For 6 crystals of space group P4/nmm, the densities of states near the Fermi level have been calculated with optB86b-vdW, using VASP 6.6.1. The results are collected in the table below. The structures used here were relaxed beforehand with PBE. Unlike the other columns, the mean atomic mass was not calculated but derived from the formula.

```
crystal   mean atomic mass (u)  DOS within 0.2 eV of the Fermi level (states/eV per atom)
AlRuN                       47                                                        0.4
NbAlN                       45                                                        0.4
AlMoN                       46                                                        0.4
SrPd2As2                    90                                                        0.5
VAlN                        31                                                        0.6
ZrBrCl                      69                                                        1.6
```

The data do not show any evident connection between the mean atomic mass and the density of states near the Fermi level.